Each row of the table is one of 19 crystals that contain vanadium. The columns give the net spin moment per atom and mean nearest-neighbour distance. These are results of PBE calculations in VASP.

| crystal | structure | net moment per atom (μB) | mean nearest-neighbour distance (Å) |
|---|---|---|---|
| RbVCl3 | P6_3/mmc | 0.600 | 2.708 |
| GdV2Ge2 | I4/mmm | 1.412 | 2.639 |
| V4CoNiPt2 | Pm | 0.416 | 2.566 |
| BaSrV2S6 | P-6m2 | 0.149 | 2.565 |
| TiV4Si3 | I4/mcm | 0.000 | 2.467 |
| Sc2VS4Cl2 | I4/mmm | 0.111 | 2.397 |
| Nb3VN4 | Pm-3m | 0.139 | 2.184 |
| VO | R-3m | 0.000 | 2.143 |
| Ca3VSbO7 | I4mm | 0.135 | 2.064 |
| VO2 | fluorite | 0.333 | 2.058 |
| LiVO2 | I4_1/amd | 0.000 | 2.036 |
| HfTaNbVO8 | Cmm2 | 0.250 | 2.012 |
| Ta2VO6 | P4_2/mnm | 0.332 | 2.011 |
| HfVO4 | P-4m2 | 0.167 | 1.981 |
| NbV2MoO8 | Pmmm | 0.327 | 1.977 |
| NbVO4 | I4_1md | 0.333 | 1.966 |
| VWMo2O8 | Pmmm | 0.059 | 1.966 |
| VSnO4 | Pnc2 | 0.167 | 1.905 |
| TiV2CrO8 | C2/m | 0.311 | 1.774 |

Compare the net spin moment per atom with the mean nearest-neighbour distance. No clear pattern appears.

Not every crystal here has been made. These calculations cannot tell which ones can be. Some are known only from calculations.